## Crystals that contain cobalt and their calculated density and volume per atom

The table below contains 14 crystals that contain cobalt, together with their density and volume per atom as calculated in SevenNet 0.13.0 with SevenNet-0. The mean atomic mass is given by the formula of each crystal and does not come from the calculations.

```
crystal       structure  mean atomic mass (u)  density (g/cm³)  volume per atom (Å³)
Co4PdPt2Ir         P2/c                   116            14.33                  13.4
Hf3Co2RuB3         Amm2                    87            11.85                  12.3
Co3Sn2             R-3m                    83             8.89                  15.5
TaNbCo6           P-6m2                    78            10.82                  12.0
Co5Pd3             Amm2                    77             9.90                  12.9
CoPd2PtSi4           Pm                    72             8.32                  14.5
CoNi4Pt3Si8          Cm                    69             8.56                  13.4
Co3Mo        Cu3Au type                    68             9.73                  11.6
Co3Cu5            P-6m2                    62             8.11                  12.7
FeCo3Ni4           P2/m                    58             8.90                  10.9
FeCo2Ni          P4/mmm                    58             9.50                  10.2
VAlFeCo           F-43m                    48             6.80                  11.8
MnAl4CoNi4         P4mm                    46             6.35                  11.9
Cr2CoO4          spinel                    32             4.95                  10.9
```

The density is highest for Co4PdPt2Ir, at 14.33 g/cm³, and lowest for Cr2CoO4, at 4.95 g/cm³. In most cases, the crystals with a higher mean atomic mass are also those with a higher density. The tendency does not hold for every pair. For CoPd2PtSi4, the mean atomic mass is higher than for FeCo2Ni (72 u and 58 u), but the density is lower (8.32 g/cm³ and 9.50 g/cm³). CoPd2PtSi4 is less dense than FeCo2Ni despite its heavier atoms. Since density is the mean atomic mass over the volume per atom, this follows from the larger volume per atom of CoPd2PtSi4, 14.5 Å³ against 10.2 Å³. Similarly, Co3Sn2 and Co3Mo do not conform. The mean atomic mass of Co3Sn2, 83 u, is higher than the 68 u of Co3Mo. Even so, the density of Co3Sn2 (8.89 g/cm³) is lower than that of Co3Mo (9.73 g/cm³). The heavier atoms of Co3Sn2 would by themselves raise its density. Its volume per atom, however, is 15.5 Å³, against 11.6 Å³ for Co3Mo, and this is what makes Co3Sn2 the less dense of the two. The mean density is 10.85 g/cm³ for the 3 crystals that contain palladium and 8.59 g/cm³ for the others.